Density of states near the Fermi level and surface energy for films that contain germanium

For 8 films that contain germanium, the table shows density of states near the Fermi level and surface energy. These are results of PBEsol calculations run in GPAW.

```
crystal       crystal structure    film  DOS within 0.2 eV of the Fermi level (states/eV per atom)  surface energy (J/m²)
Mn3Ge(111)           Cu3Au type  10.4 Å                                                       1.30                    2.1
WSiGe(100)                 C2/m   4.0 Å                                                       0.98                    2.1
NiGe(110)                  Pnma   4.3 Å                                                       0.73                    1.6
PtGe2(100)                 Pnnm   8.6 Å                                                       0.64                    1.7
ZrPtGe2(010)             Pmn2_1   6.2 Å                                                       0.59                    1.3
WGeSn(100)                 C2/m  17.3 Å                                                       0.59                    1.3
NiPdGe2(100)             Pmn2_1   5.3 Å                                                       0.44                    1.4
Ge3Sn4(001)                C2/m  12.1 Å                                                       0.43                    0.4
```

As a rule, though with exceptions, a crystal with a higher surface energy here also has a higher density of states near the Fermi level. One exception: NiPdGe2(100) has a higher surface energy than ZrPtGe2(010), 1.4 J/m² against 1.3 J/m², but a lower density of states near the Fermi level, 0.44 states/eV per atom against 0.59 states/eV per atom.